Survey of longitudinal speed of sound, shear modulus and transverse speed of sound in crystals of space group P-4m2 that contain carbon

For 7 crystals of space group P-4m2 that contain carbon, the longitudinal speed of sound, shear modulus and transverse speed of sound were calculated with PBEsol in the unnamed code. The results follow.

```
crystal,longitudinal speed of sound (km/s),shear modulus (GPa),transverse speed of sound (km/s)
GePb2C,2.97,13.05,1.248
GeSn2C,4.56,38.60,2.477
VWC2,5.95,57.81,2.532
Ge3C,5.76,64.75,3.380
WSiC2,6.18,73.13,2.955
WGeC2,5.58,74.82,2.853
TaNbC2,6.05,75.30,2.897
```

- At the two ends of the range in transverse speed of sound stand Ge3C, with 3.380 km/s, and GePb2C, with 1.248 km/s.
- A higher longitudinal speed of sound generally goes with a higher transverse speed of sound.
- TaNbC2 and Ge3C depart from this. TaNbC2 has the higher longitudinal speed of sound (6.05 km/s against 5.76 km/s), yet its transverse speed of sound is lower (2.897 km/s against 3.380 km/s).